**Computed work function and density of states near the Fermi level for films with (001) faces**

This section records the work function and density of states near the Fermi level calculated for 7 films with (001) faces. All values came from r2SCAN+rVV10 calculations carried out in VASP. Prior to these calculations, PBEsol had been used to relax the crystal structures.

| crystal | crystal structure | film | work function (eV) | DOS within 0.2 eV of the Fermi level (states/eV per atom) |
|---|---|---|---|---|
| Pd3B(001) | Pnma | 4.8 Å | 4.9 | 0.342 |
| Hf2NbN3(001) | Cmcm | 6.7 Å | 2.4 | 0.413 |
| CuS2(001) | Pa-3 | 11.4 Å | 5.3 | 0.440 |
| Ta2MoSi6(001) | C222 | 13.1 Å | 4.0 | 0.549 |
| TiGe2(001) | Fddd | 4.4 Å | 3.8 | 0.588 |
| Ta4GaSe8(001) | F-43m | 5.2 Å | 4.8 | 0.606 |
| WGe2(001) | I4/mmm | 4.1 Å | 4.7 | 1.121 |

Knowing the density of states near the Fermi level of a crystal in this table gave little indication of its work function. No crystal in the table exceeded CuS2(001) in work function (5.3 eV), and none fell below Hf2NbN3(001) (2.4 eV).